Volume per atom, bulk modulus and maximum zone-centre phonon frequency without LO shift of crystals that contain cobalt

The volume per atom, bulk modulus and maximum zone-centre phonon frequency without LO shift were calculated for 15 crystals that contain cobalt. The method is SevenNet-0. The program is SevenNet. Mean atomic mass is fixed by the formula. It is not an output of the calculations.

```
crystal              volume per atom (Å³)  mean atomic mass (u)  bulk modulus (GPa)  max. phonon at Γ, no LO shift (cm⁻¹)
MgCoTe4 (P2_1/c)                     24.8                 98.94                55.3                                   220
CoPt3Si3Ge (Pm)                      14.8                100.13               163.6                                   355
Ga3CoCu (P3m1)                       14.5                 66.33               109.5                                   231
FeCo2Pb (Heusler)                    14.0                 95.23               162.6                                   155
CoPdSiGe (Pm)                        13.9                 66.52               163.6                                   378
Co3IrSi8 (Cmmm)                      13.6                 49.47               162.3                                   380
Hf3Co4Ni2Si6 (F222)                  13.5                 70.47               175.4                                   485
TiTaCo3Ru3 (P-4m2)                   13.3                 88.60               216.5                                   209
Co2CuSn (Heusler)                    13.1                 75.03               176.7                                   201
CoCu2Mo (Amm2)                       12.6                 70.49               182.0                                   285
CoRuSiGe (P4mm)                      12.4                 65.18               195.2                                   340
CoNiF4 (Cmmm)                        11.8                 32.27                92.2                                   429
AlFeCo2 (Heusler)                    11.6                 50.17               185.2                                   312
FeCoNi6 (Cmmm)                       10.9                 58.37               188.7                                   297
Fe2CoNiB2 (Cm)                        8.9                 41.82               200.8                                   636
```

The bulk modulus ranges from 55.3 GPa for MgCoTe4 to 216.5 GPa for TiTaCo3Ru3. Crystals with a larger volume per atom mostly have a lower bulk modulus. One exception is Hf3Co4Ni2Si6. It has a larger volume per atom than CoNiF4 (13.5 Å³ against 11.8 Å³), but a higher bulk modulus (175.4 GPa against 92.2 GPa). The trend likewise fails for TiTaCo3Ru3 and AlFeCo2. With 13.3 Å³, TiTaCo3Ru3 has a larger volume per atom than AlFeCo2 at 11.6 Å³. But TiTaCo3Ru3 has a higher bulk modulus: 216.5 GPa against 185.2 GPa. The volume per atom of CoNiF4 is 11.8 Å³, that of AlFeCo2 is 11.6 Å³. These are almost equal. The bulk modulus, however, is 92.2 GPa for CoNiF4 and 185.2 GPa for AlFeCo2.